Maximum zone-centre phonon frequency without LO shift, elastic constant C13, shear modulus and elastic constant C33 for a set of crystals of three elements

Below are 6 crystals of three elements with their maximum zone-centre phonon frequency without LO shift, elastic constant C13, shear modulus and elastic constant C33, all computed with vdW-DF using SIESTA 5.4.2.

| crystal | max. phonon at Γ, no LO shift (cm⁻¹) | C13 (GPa) | shear modulus (GPa) | C33 (GPa) |
|---|---|---|---|---|
| ZnSiN2 (R3m) | 968.0 | 65.7 | 85.8 | 316 |
| HfTaC2 (P-4m2) | 713.1 | 147.6 | 68.4 | 263 |
| Al2PN (P3m1) | 615.9 | 49.7 | 60.8 | 238 |
| HfNbC2 (P4/mmm) | 602.5 | 107.8 | 190.4 | 562 |
| LiLaAg (P-6m2) | 350.1 | 30.0 | 13.3 | 40 |
| LaZnAg (P-6m2) | 171.5 | 37.6 | 20.6 | 50 |

The shear modulus ranges from 13.3 GPa for LiLaAg to 190.4 GPa for HfNbC2. The order by elastic constant C33 matches the order by shear modulus entry for entry.